Listed here are 10 crystals with the cubic perovskite structure with their band gap and lattice parameter a. The values were calculated with r2SCAN, using the unnamed plane-wave code. The column of mean atomic mass is fixed by the formula of each crystal and is not a computed result.

| crystal | band gap (eV) | mean atomic mass (u) | a (Å) |
|---|---|---|---|
| CsGeI3 | 0.6 | 117 | 5.930 |
| BaZrS3 | 0.8 | 65 | 5.032 |
| CaZrO3 | 3.9 | 36 | 4.112 |
| ZrCdO3 | 0.0 | 50 | 4.100 |
| KMgF3 | 8.3 | 24 | 3.981 |
| RbWO3 | 0.0 | 63 | 3.968 |
| LaTiO3 | 0.0 | 47 | 3.933 |
| KWO3 | 0.0 | 54 | 3.924 |
| NaWO3 | 0.0 | 51 | 3.877 |
| LiWO3 | 0.0 | 48 | 3.862 |

There is a general tendency for the band gap to be larger in crystals with a larger lattice parameter a. The tendency does not hold for CsGeI3 and KMgF3. With a lattice parameter a of 5.930 Å, CsGeI3 exceeds KMgF3 (3.981 Å), while its band gap of 0.6 eV is smaller than the 8.3 eV of KMgF3.